Table of band gaps for crystals of two elements

The band gaps given here for 11 crystals of two elements are calculated values (PBE, ABINIT 10.8.3). All crystal structures were relaxed beforehand with PBEsol. The column of mean atomic masses follows from the formulas and requires no calculation of the crystals.

| crystal | structure | mean atomic mass (u) | band gap (eV) |
|---|---|---|---|
| ReMo4 | C2/m | 114.00 | 0.000 |
| TiIn | CsCl type | 81.34 | 0.000 |
| SiSn | Imm2 | 73.40 | 0.000 |
| Ca3In | Fm-3m | 58.76 | 0.000 |
| CdO | wurtzite | 64.20 | 0.000 |
| Na3As | P6_3/mmc | 35.97 | 0.151 |
| SiGe | Imm2 | 50.36 | 0.438 |
| In2O3 | R3m | 55.53 | 0.636 |
| CdS | wurtzite | 72.23 | 1.225 |
| TeO3 | R-3c | 43.90 | 1.317 |
| Ga2O3 | R-3c | 37.49 | 2.773 |

- The band gap tends to decrease as the mean atomic mass increases: crystals whose mean atomic mass is higher mostly have a smaller band gap.
- Compared with Na3As, CdS has a higher mean atomic mass (72.23 u against 35.97 u) and nevertheless a larger band gap (1.225 eV against 0.151 eV).
- A similar mean atomic mass does not imply a similar band gap, as seen for SiSn (73.40 u, 0.000 eV) and CdS (72.23 u, 1.225 eV).
- Averaged over the 4 crystals that contain oxygen, the band gap is 1.181 eV, while the other crystals give a mean of 0.259 eV.

Measured band gaps are generally larger than those calculated with PBE.